# Overview of Young's modulus, elastic constant C13, elastic constant C33 and density of states near the Fermi level in crystals that contain nickel

The table lists the Young's modulus, elastic constant C13, elastic constant C33 and density of states near the Fermi level of 14 crystals that contain nickel, calculated with PBEsol in VASP.

```
crystal	structure	Young's modulus (GPa)	C13 (GPa)	C33 (GPa)	DOS within 0.2 eV of the Fermi level (states/eV per atom)
InNi3	I4/mmm	155.3	166.5	206.88	1.4
Zn2Ni2SbAs	P4mm	127.8	87.2	214.36	0.4
NiRu2Si6	I4/mmm	106.9	170.5	217.66	0.4
CaNi2P2	I4/mmm	202.8	85.4	237.55	0.4
Ni3S2	R32	163.3	84.2	238.82	0.4
BeNiPt2	P4/mmm	230.0	217.6	255.05	0.9
NiRuSi4	R-3m	112.9	137.5	256.61	0.3
In2Ni2Au	P3m1	116.8	74.1	259.92	0.5
NbNi4	I4/m	217.2	196.9	299.82	1.1
MnCoNi6	P4/mmm	272.4	170.1	301.57	1.2
Al2GaNi2	P3m1	223.2	68.4	318.21	0.3
NbNi3	I4/mmm	262.6	178.2	339.92	0.4
Ta2Al3Ni	R-3m	307.7	103.1	371.91	0.5
NiRu2Mo	P-6m2	315.5	192.5	494.97	1.3
```

Crystals with a higher elastic constant C33 tend to have a higher Young's modulus as well, though not without exception. The tendency does not hold for In2Ni2Au and CaNi2P2. Although In2Ni2Au has a higher elastic constant C33 (259.92 GPa against 237.55 GPa), its Young's modulus is lower (116.8 GPa against 202.8 GPa).

A close match in elastic constant C33 (255.05 GPa for BeNiPt2, 259.92 GPa for In2Ni2Au) does not carry over to Young's modulus, which is 230.0 GPa for BeNiPt2 and 116.8 GPa for In2Ni2Au. At 315.5 GPa, the Young's modulus of NiRu2Mo is the highest in the set. The Young's modulus of NiRu2Si6, 106.9 GPa, is the lowest.